## Calculated values of estimated Vickers hardness and longitudinal speed of sound for crystals of three elements

The following table collects the calculated estimated Vickers hardness and longitudinal speed of sound of 10 crystals of three elements. The calculations were carried out in VASP 6.6.1 at the PBE level. The mean atomic mass given in the table is not a result of the calculations but follows directly from the chemical formula.

\begin{tabular}{lrrrr}
\hline
crystal & structure & estimated Vickers hardness (GPa) & mean atomic mass (u) & longitudinal speed of sound (km/s) \\
\hline
Ga2InAs3 & P6\_3mc & 4.9 & 79.84 & 4.4 \\
Ga2SbP & P3m1 & 5.2 & 73.05 & 4.6 \\
Ga3AlAs4 & P3m1 & 6.0 & 66.98 & 5.0 \\
Al2SbP & P3m1 & 5.2 & 51.67 & 5.6 \\
Si4GeSn & P3m1 & 7.4 & 50.61 & 6.1 \\
AlBAs2 & P-4m2 & 9.3 & 46.91 & 6.4 \\
InAlN2 & R3m & 11.3 & 42.45 & 6.9 \\
GaAlN2 & Pmn2\_1 & 17.0 & 31.18 & 8.5 \\
Si5SnC6 & P3m1 & 23.4 & 27.60 & 10.0 \\
GaAl3N4 & P-43m & 17.4 & 25.84 & 9.3 \\
\hline
\end{tabular}

Crystals with a higher longitudinal speed of sound tend to have a lower mean atomic mass. The tendency does not hold for Si5SnC6 and GaAl3N4. With a longitudinal speed of sound of 10.0 km/s, Si5SnC6 exceeds GaAl3N4 (9.3 km/s), but the mean atomic mass of Si5SnC6, 27.60 u, is higher than that of GaAl3N4, 25.84 u.